## Basal-plane product of resistivity and mean free path, maximum atomic spin moment and degree of spin polarisation near the Fermi level of crystals that contain cobalt

We calculated the basal-plane product of resistivity and mean free path, maximum atomic spin moment and degree of spin polarisation near the Fermi level of 15 crystals that contain cobalt with PBEsol, using VASP. The results are summarized in the table.

```
crystal,structure,basal-plane product of resistivity and mean free path (×10⁻¹⁶ Ω m²),max. spin moment of an atom (μB),degree of spin polarisation (%)
MnCoNiPd,P4mm,7.6,3.47,63.8
Fe2CoPd,P3m1,6.9,2.71,66.9
FeCo2Ni,P3m1,6.3,2.27,48.6
Co2NiPt,P4mm,9.9,1.84,75.0
CoNi2Pd,I-4m2,5.7,1.80,74.2
CoNi2Pd,P-6m2,5.1,1.78,71.0
Co4Pd,I4/mmm,5.0,1.71,71.3
CoAg,P3m1,8.0,1.69,48.7
Al2Co2Cu,R3m,8.4,1.66,50.0
CoCuAg,P3m1,6.8,1.64,63.6
CoCu2Ag,R-3m,7.7,1.60,55.3
CoCu3,I4/mmm,8.6,1.33,74.3
CoRu2Mo,P-6m2,5.6,1.19,1.0
CoIrRu2,P-6m2,5.2,1.09,1.6
Co2PtSi3,P4/mmm,8.5,0.37,41.3
```

Of all entries, Co4Pd shows the smallest basal-plane product of resistivity and mean free path, 5.0 ×10⁻¹⁶ Ω m², while Co2NiPt shows the largest, 9.9 ×10⁻¹⁶ Ω m². Knowing the basal-plane product of resistivity and mean free path of a crystal here says little about its degree of spin polarisation near the Fermi level. The basal-plane product of resistivity and mean free path of CoCu3, 8.6 ×10⁻¹⁶ Ω m², is close to the 8.5 ×10⁻¹⁶ Ω m² of Co2PtSi3. Their values of the degree of spin polarisation near the Fermi level are well apart, 74.3 % and 41.3 %. Taking only the 5 crystals that contain palladium, the basal-plane product of resistivity and mean free path averages 6.1 ×10⁻¹⁶ Ω m². The remaining crystals average 7.5 ×10⁻¹⁶ Ω m².